## Computed formation energy, volume per atom and density of crystals that contain copper

The table lists the formation energy, volume per atom and density of 12 crystals that contain copper, calculated with PBEsol in the unnamed code. The mean atomic mass in the table was obtained directly from the formula and not from the calculations.

```
crystal    structure  formation energy (eV/atom)  volume per atom (Å³)  mean atomic mass (u)  density (g/cm³)
Mg2ZnCuO4       Pmmm                     −1.8307                 9.390                  30.2              5.3
Al4Cu         I4/mmm                     −0.0754                14.927                  34.3              3.8
CuScO2          R-3m                     −2.4143                12.530                  35.1              4.7
AlGaCu2O4      P-3m1                     −1.7369                10.398                  36.0              5.7
SrCuSO          Cmcm                     −1.4024                18.375                  49.8              4.5
AlCu2Ag      Heusler                     −0.0890                13.480                  65.5              8.1
GaCu6Sn        P-6m2                     −0.0513                12.951                  71.2              9.1
Cu2Ag3        P4/nmm                      0.0338                14.531                  90.1             10.3
Cu3Ag3Sn2         Pm                      0.0138                16.110                  94.0              9.7
CuSn2         I4/mcm                     −0.0027                20.343                 100.3              8.2
CuSn4           Ccce                     −0.0256                23.338                 107.7              7.7
CuAu5Sn2        Pmm2                     −0.0624                18.049                 160.7             14.8
```

Crystals with a higher mean atomic mass mostly showed a higher formation energy as well. Against this tendency, the mean atomic mass of CuAu5Sn2 (160.7 u) exceeded that of Cu2Ag3 (90.1 u), while the formation energy of CuAu5Sn2, at −0.0624 eV/atom, was lower than that of Cu2Ag3, at 0.0338 eV/atom. A mean formation energy of −1.8461 eV/atom was found for the 4 crystals that contain oxygen, and one of −0.0323 eV/atom for the rest. The extremes of the formation energy were 0.0338 eV/atom for Cu2Ag3 and −2.4143 eV/atom for CuScO2. Calculations of this kind did not establish whether all of these crystals can be made, and some exist only on paper.